For 6 crystals that contain sodium, the table gives the mean nearest-neighbour distance, band gap and formation energy that VASP yields at the PBE level. The formula alone fixes the mean atomic mass, so the calculations do not affect it. Measured band gaps are usually larger than those that PBE yields.

<table>
<tr><th>crystal</th><th>mean atomic mass (u)</th><th>mean nearest-neighbour distance (Å)</th><th>band gap (eV)</th><th>formation energy (eV/atom)</th></tr>
<tr><td>NaInO (P4_222)</td><td>51.27</td><td>2.2208</td><td>0.00</td><td>-0.76</td></tr>
<tr><td>NaCu4O4 (P-3m1)</td><td>37.91</td><td>1.9744</td><td>0.00</td><td>-0.55</td></tr>
<tr><td>Na3Sb (Pmm2)</td><td>47.68</td><td>3.2864</td><td>0.00</td><td>-0.23</td></tr>
<tr><td>BaNaAl8 (Cmmm)</td><td>37.62</td><td>2.8245</td><td>0.00</td><td>-0.09</td></tr>
<tr><td>NaAgPdH4 (P4/nmm)</td><td>34.47</td><td>1.8814</td><td>0.64</td><td>-0.03</td></tr>
<tr><td>K2Na2Pb2PN3 (Fmm2)</td><td>61.16</td><td>2.5064</td><td>0.00</td><td>0.40</td></tr>
</table>

A larger band gap tends to go with a smaller mean nearest-neighbour distance in this set.